### Results for crystals of four elements: effective hole mass and effective electron mass

I ran PBEsol calculations in VASP for 14 crystals of four elements, and the table gives the resulting effective hole mass and effective electron mass.

| crystal | structure | hole mass (mₑ) | electron mass (mₑ) |
|---|---|---|---|
| ZnCdHgS3 | Imm2 | 0.20 | 0.082 |
| Zn3BeCd3Se7 | R3m | 0.25 | 0.088 |
| MgZnCd2Se4 | Imm2 | 0.29 | 0.092 |
| MgCd2HgS4 | Cm | 0.32 | 0.133 |
| ScGaIn2N4 | Pm | 0.40 | 0.167 |
| TiPbSO2 | Pmm2 | 0.24 | 0.171 |
| HgPbSeS | P3m1 | 0.51 | 0.213 |
| AlGaBN3 | P3m1 | 0.57 | 0.403 |
| CdSnTeSe | R3m | 0.31 | 0.441 |
| LiCo2AuO4 | C2/m | 0.65 | 0.611 |
| SrCaTi2O6 | Amm2 | 1.22 | 0.619 |
| Ba3SrCa2O6 | P-62m | 0.90 | 0.635 |
| La2ScAlO6 | P-6m2 | 2.10 | 0.992 |
| Zr3PbO4F6 | Fm-3m | 0.84 | 1.058 |

- The effective hole mass and the effective electron mass broadly rise together. Crystals with a larger effective hole mass mostly also have a larger effective electron mass.
- One departure from the trend: MgZnCd2Se4 has a larger effective hole mass than TiPbSO2 (0.29 mₑ versus 0.24 mₑ), while its effective electron mass is smaller (0.092 mₑ versus 0.171 mₑ).
- Of the crystals listed, Zr3PbO4F6 has the largest effective electron mass, at 1.058 mₑ, while ZnCdHgS3 has the smallest, at 0.082 mₑ.